The table lists formation energy and lattice parameter c for 7 crystals of space group I-42d. All values were calculated with SCAN in GPAW.

```
crystal  formation energy (eV/atom)    c (Å)
KGaS2                         -1.19   8.3828
NaGaS2                        -1.13   9.0849
AlCuSe2                       -0.72  11.0341
GaCuS2                        -0.70  10.5414
AgGaS2                        -0.62  10.4558
AlAuSe2                       -0.54  11.1786
GaAuS2                        -0.44  10.6776
```

There is a tendency here. Crystals with a higher formation energy usually have a larger lattice parameter c. AgGaS2 goes against this: its formation energy is higher than that of AlCuSe2 (-0.62 eV/atom against -0.72 eV/atom), yet its lattice parameter c is smaller (10.4558 Å against 11.0341 Å). Lattice parameter c ranges from 8.3828 Å for KGaS2 to 11.1786 Å for AlAuSe2.